Here we look at 10 crystals that contain oxygen. Their minimum direct gaps were calculated with PBE0@PBE, using GPAW 26.7.0, and are given in the table. Before these calculations, the crystal structures had been relaxed with PBE. Only the mean atomic mass is not a calculated result here. It follows from the formula alone.

```
crystal           structure  minimum direct gap (eV)  mean atomic mass (u)
Cd2SnO4                Pbam                     2.49                    58
SnSiO3     cubic perovskite                     3.74                    39
WMoO6                  Amm2                     3.76                    47
GeSnO3     cubic perovskite                     4.39                    48
Li6MoSiO8                Pm                     5.42                    18
Ba2LuNbO6             Fm-3m                     5.53                    64
CaLaAlO4               I4mm                     6.08                    39
Li2HIO                 Pnma                     6.13                    32
HfSi3O8                Immm                     6.37                    33
HfO2               P4_2/nmc                     7.30                    70
```

The minimum direct gap ranges from 2.49 eV for Cd2SnO4 up to 7.30 eV for HfO2. Knowing the minimum direct gap of a crystal in this table does not tell us much about its mean atomic mass. We split the table into the 3 crystals that contain tin and the others. The mean minimum direct gap is 3.54 eV for the first group and 5.80 eV for the second.